### Elastic constant C11, elastic constant C33, density and elastic constant C44 of crystals of two elements

For 6 crystals of two elements we now have elastic constant C11, elastic constant C33, density and elastic constant C44, calculated at the PBE level in SIESTA. They are all in the table.

```
crystal  structure  C11 (GPa)  C33 (GPa)  density (g/cm³)  C44 (GPa)
Ba4Sr         I4/m       35.9         32             3.81         17
ZnCd2       I4/mmm       71.7         90             8.06          1
CuO       P4_2/mmc      193.8        330             5.86          3
PdO       P4_2/mmc      208.0        317             7.85         28
TaCu       WC type      258.6        284            13.02         52
WAs         I4_1md      308.2        246            12.80         75
```

Of all crystals in the table, TaCu has the highest density (13.02 g/cm³) and Ba4Sr the lowest density (3.81 g/cm³). There is a general tendency for a higher elastic constant C11 to come with a higher density. Not every pair follows it. For CuO the elastic constant C11 is 193.8 GPa and for ZnCd2 it is 71.7 GPa, but the density of CuO (5.86 g/cm³) is lower than that of ZnCd2 (8.06 g/cm³).